Below are 19 crystals that contain silicon with their shear modulus, maximum zone-centre phonon frequency without LO shift and longitudinal speed of sound. The values were calculated with MACE-MPA-0, using MACE.

| crystal | structure | shear modulus (GPa) | max. phonon at Γ, no LO shift (cm⁻¹) | longitudinal speed of sound (km/s) |
|---|---|---|---|---|
| ZnSiH2O4 | Pm | 78.6 | 2713.1 | 7.1 |
| NbSi3C4 | P-4m2 | 72.3 | 732.7 | 8.2 |
| HfV2NiSi4 | Pm | 46.4 | 396.8 | 5.6 |
| Ta2NbSiC2 | I4mm | 85.8 | 535.6 | 5.7 |
| ZnCu2SiSe2S2 | C2 | 26.6 | 434.7 | 4.8 |
| PdPt3SiGe | Pmma | 19.5 | 316.5 | 3.8 |
| Si5Ge4C | Imm2 | 35.0 | 517.7 | 5.5 |
| TiCoPt2Si4 | Pm | 61.6 | 392.0 | 5.3 |
| Li2CdSi2Sn | R3m | 22.9 | 337.4 | 4.3 |
| Mg4TiSiO8 | F-43m | 90.3 | 783.4 | 9.0 |
| ZrWSi2 | Pmc2_1 | 56.8 | 375.1 | 5.1 |
| TiTaSi2 | R-3m | 75.6 | 358.1 | 5.6 |
| Ni3RuSi8 | P4/mmm | 40.8 | 337.2 | 6.7 |
| MgSi2B2 | Pnnm | 49.5 | 611.0 | 8.4 |
| La2SiGeO7 | Cm | 31.2 | 914.1 | 5.5 |
| Si6SnPb | R3m | 23.5 | 389.3 | 4.7 |
| HfWSiC | R3m | 62.1 | 485.9 | 4.3 |
| ZrSiN2O | Cm | 50.8 | 814.2 | 6.5 |
| HfSi2GeO8 | Pm | 146.6 | 871.4 | 8.3 |

The shear modulus is highest for HfSi2GeO8 (146.6 GPa) and lowest for PdPt3SiGe (19.5 GPa). Crystals with a higher shear modulus mostly have a higher longitudinal speed of sound as well, though not without exceptions. An exception is Ta2NbSiC2: its shear modulus is higher than that of MgSi2B2 (85.8 GPa against 49.5 GPa), yet its longitudinal speed of sound is lower (5.7 km/s against 8.4 km/s). The mean shear modulus is 85.0 GPa for the 3 crystals that contain hafnium and 51.3 GPa for the remainder.